## Surface energy, band gap, ionisation energy and mean nearest-neighbour distance in a set of films that contain aluminium

The table below gives the surface energy, band gap, ionisation energy and mean nearest-neighbour distance of 17 films that contain aluminium. I calculated all values with r2SCAN in the unnamed code.

```
crystal             crystal structure    film  surface energy (J/m²)  band gap (eV)  ionisation energy (eV)  mean nearest-neighbour distance (Å)
SrAlGaSe4(100)                 P4/nbm   3.8 Å                   0.28           2.89                    6.00                                 2.52
GaAlP2(11-20)                    P3m1   9.6 Å                   0.88           2.04                    5.86                                 2.33
AlN(110)                  zinc blende  15.5 Å                   2.52           3.29                    5.82                                 1.86
Al2In2S5O(100)                     C2   9.1 Å                   0.49           1.34                    5.79                                 2.19
AlGa3As2P2(010)                    Cm   9.8 Å                   0.84           1.18                    5.47                                 2.37
GaAlAs2(110)                    I-42d   6.0 Å                   0.84           0.62                    5.46                                 2.44
Al3SbAs2(11-20)                  P3m1   8.3 Å                   0.70           1.25                    5.36                                 2.47
Al2In3As5(11-20)                  R3m   6.3 Å                   0.68           0.75                    5.35                                 2.53
AlGaBAs3(11-20)                  P3m1   7.7 Å                   0.60           1.07                    5.33                                 2.24
AlBPN(11-20)                     P3m1   7.9 Å                   1.39           2.08                    5.32                                 1.71
NaAlO2(11-20)                    R-3m   8.6 Å                   1.61           3.77                    5.22                                 1.96
AlIn4Sb3As2(11-20)                R3m   4.5 Å                   0.41           1.60                    5.21                                 2.63
AlInSbAs(11-20)                  P3m1  13.0 Å                   0.53           1.11                    5.14                                 2.54
Al2InN3(11-20)                   P3m1   4.9 Å                   1.93           1.11                    5.11                                 1.87
Al3InSb3As(11-20)                 R3m  13.0 Å                   0.97           0.56                    4.83                                 2.58
AlCuO2(10-10)                P6_3/mmc   9.9 Å                   1.15           1.74                    4.82                                 1.85
Sc4AlN5(010)                     Immm   6.6 Å                   1.28           0.86                    3.81                                 2.15
```

Where one crystal has a higher surface energy than another, its mean nearest-neighbour distance is in most cases smaller. Al3InSb3As(11-20) does not fit this tendency: its surface energy is higher than that of Al2In2S5O(100) (0.97 J/m² against 0.49 J/m²), yet its mean nearest-neighbour distance is larger (2.58 Å against 2.19 Å). Averaged over the 4 crystals that contain nitrogen, the surface energy is 1.78 J/m². For the rest of the table, the mean is 0.77 J/m². The surface energy is highest for AlN(110) and lowest for SrAlGaSe4(100), with values of 2.52 J/m² and 0.28 J/m².